Here we have 12 crystals that contain lanthanum. For each one the table gives the formation energy and mean nearest-neighbour distance. These are calculated values, from SevenNet-l3i5 runs in SevenNet 0.13.0.

```
crystal	structure	formation energy (eV/atom)	mean nearest-neighbour distance (Å)
La2ScAlO6	C2/m	-3.40	2.04
La5ScO9	P3m1	-3.38	2.36
LaAlO3	I4/mcm	-3.31	2.04
LaPO4	I4_1/amd	-3.03	1.71
CaLa2SnO6	R-3	-2.83	2.18
LaGdCuO4	Cmcm	-2.64	2.17
LaP3O9	C222_1	-2.54	1.59
Ca2LaRuO6	R-3	-2.37	2.11
LaInAu2	Heusler	-0.73	3.14
La2NiSi3	P-6m2	-0.72	2.63
LaZn	CsCl type	-0.33	3.26
La3Tl	Cu3Au type	-0.26	3.60
```

Now compare formation energy and mean nearest-neighbour distance. Crystals with a higher formation energy mostly have a larger mean nearest-neighbour distance as well. This is a tendency, not a strict rule. Not every pair follows the trend. For LaP3O9 the formation energy is −2.54 eV/atom and the mean nearest-neighbour distance is 1.59 Å. For La5ScO9 they are −3.38 eV/atom and 2.36 Å. So LaP3O9 has the higher formation energy, but its mean nearest-neighbour distance is smaller. The mean formation energy is −2.94 eV/atom for the 8 crystals that contain oxygen. It is −0.51 eV/atom for the others in the table.

A word of caution. These calculations do not show whether a crystal can be made. Some of the crystals here exist only on paper.